## Volume per atom and shear modulus for a set of crystals that contain calcium

Consider 10 crystals that contain calcium. For each of them, volume per atom and shear modulus were calculated with MACE-MPA-0, using MACE, and the results are collected in the table.

<table>
<tr><th>crystal</th><th>volume per atom (Å³)</th><th>shear modulus (GPa)</th></tr>
<tr><td>CaCdAsI (Pmm2)</td><td>38.44</td><td>4.67</td></tr>
<tr><td>Ca2MgGe2Pb (I-4)</td><td>28.39</td><td>12.30</td></tr>
<tr><td>Ca6Sb2AsN (Fm-3m)</td><td>27.24</td><td>26.42</td></tr>
<tr><td>Ca4CSI2 (C2/m)</td><td>26.80</td><td>23.98</td></tr>
<tr><td>CaMgHf2P4 (P4/mmm)</td><td>19.23</td><td>58.65</td></tr>
<tr><td>CaTaFe4 (F-43m)</td><td>14.60</td><td>45.97</td></tr>
<tr><td>CaZnO2 (Cm)</td><td>14.55</td><td>30.73</td></tr>
<tr><td>Ba4CaSn5O15 (P4/mmm)</td><td>14.40</td><td>81.63</td></tr>
<tr><td>Ca2TiSnO6 (P4/mmm)</td><td>12.61</td><td>92.15</td></tr>
<tr><td>CaRu2PbO6 (P4/mmm)</td><td>12.53</td><td>45.01</td></tr>
</table>

Reading down the column, Ca2TiSnO6 has the highest shear modulus, 92.15 GPa, and CaCdAsI the lowest, 4.67 GPa. As a rule, though not without exceptions, a larger volume per atom goes with a lower shear modulus in this table. Compare CaMgHf2P4 with CaZnO2. With 19.23 Å³ against 14.55 Å³, CaMgHf2P4 has the larger volume per atom, and still its shear modulus is higher: 58.65 GPa against 30.73 GPa. Similar volume per atom does not guarantee similar shear modulus, as Ca2TiSnO6 (12.61 Å³, 92.15 GPa) and CaRu2PbO6 (12.53 Å³, 45.01 GPa) show. Among the crystals, 4 contain oxygen. Their mean shear modulus is 62.38 GPa, while that of the others is 28.66 GPa.